Point defects in crystals that contain oxygen compared by defect formation energy and maximum gap near the Fermi level

The table lists the defect formation energy and maximum gap near the Fermi level of 7 point defects in crystals that contain oxygen, calculated with PBE in GPAW 26.7.0.

```
crystal    crystal structure                                                                     defect  defect formation energy (eV)  max. gap near the Fermi level (eV)
Rh2O3                   R-3c                                               Rh vacancy, cell of 39 atoms                        -0.721                               0.336
MgZn4O5                   Cm                          Mg-on-Zn antisite (site 1 of 4), cell of 30 atoms                        -2.394                               1.235
SiGeSn2O8               Cmm2                                  O vacancy (site 3 of 4), cell of 23 atoms                         3.872                               2.000
Ca4Al6O13              I-43m                                  O vacancy (4-fold site), cell of 45 atoms                         5.801                               2.710
Mg3ZnO4               P4/mmm  H interstitial, +1.6% biaxial strain in the (001) plane, cell of 33 atoms                         2.896                               1.518
AlInO3                   R32                                               In vacancy, cell of 39 atoms                         6.882                               2.114
LaYNb2O8                  C2                                          La interstitial, cell of 25 atoms                         3.843                               2.230
```

At 2.710 eV, the maximum gap near the Fermi level of the O vacancy in Ca4Al6O13 is the largest. At 0.336 eV, that of the Rh vacancy in Rh2O3 is the smallest. Where the defect formation energy is higher, the maximum gap near the Fermi level tends to be larger as well. The tendency does not hold for the Rh vacancy in Rh2O3 against the Mg-on-Zn antisite in MgZn4O5. With a defect formation energy of -0.721 eV against -2.394 eV, the Rh vacancy in Rh2O3 still has a maximum gap near the Fermi level of 0.336 eV, which is smaller than the 1.235 eV of the Mg-on-Zn antisite in MgZn4O5.

Each defect is neutral, and its energy is taken for atoms exchanged with the pure elements.